For 9 crystals with the rock-salt structure, the table shows linear thermal expansion coefficient at 300 K, elastic constant C11 and band gap. These are results of LDA calculations run in VASP.

```
crystal,linear thermal expansion at 300 K (×10⁻⁶/K),C11 (GPa),band gap (eV)
ScAs,10,228.34,0.00
TaC,5,805.21,0.00
SnTe,17,146.35,0.00
ScN,7,465.82,0.00
ScP,9,258.35,0.00
AgCl,21,98.40,0.64
MgS,14,165.30,2.67
LiI,42,49.35,4.27
AlN,6,483.49,4.67
```

- The crystal first in elastic constant C11 is last in linear thermal expansion coefficient at 300 K, and so on down the list without exception.
- The smallest linear thermal expansion coefficient at 300 K is that of TaC, 5 ×10⁻⁶/K. The largest is that of LiI, 42 ×10⁻⁶/K.
- In the series ScN 7 ×10⁻⁶/K, ScP 9 ×10⁻⁶/K, ScAs 10 ×10⁻⁶/K, one element moves down a group and the linear thermal expansion coefficient at 300 K rises at each step.